The table below lists the electron affinity, ionisation energy and band gap of 8 films with (110) faces, all calculated with PBE+D3 in SIESTA 5.4.2. All structures had first been relaxed with PBE, and these relaxed structures were then used for the calculations.

```
crystal,crystal structure,film,electron affinity (eV),ionisation energy (eV),band gap (eV)
Na2LiGaAs2(110),Cmce,13.9 Å,3.2,3.9,0.714
GaP(110),zinc blende,7.8 Å,3.9,5.2,1.294
ZnGeP2(110),I-42d,5.8 Å,5.0,5.4,0.320
In2Si2O7(110),C2/m,15.7 Å,5.1,7.1,2.019
Mg2As2O7(110),C2/m,15.5 Å,4.1,7.2,3.140
SiO2(110),rutile,15.0 Å,4.2,7.9,3.743
GeSnO4(110),I4_1md,4.7 Å,6.1,8.1,1.943
SiGeO4(110),C222_1,10.1 Å,4.5,8.3,3.802
```

SiGeO4(110) comes out with the largest band gap in the table, 3.802 eV, whilst ZnGeP2(110) has the smallest band gap, 0.320 eV. Crystals whose ionisation energy is higher mostly turn out to have a larger band gap as well.

GeSnO4(110) goes against this. Its ionisation energy is higher than that of Mg2As2O7(110) (8.1 eV against 7.2 eV), yet its band gap is smaller (1.943 eV against 3.140 eV). Averaged over the 5 crystals that contain oxygen, the band gap is 2.929 eV, compared with 0.776 eV for the rest.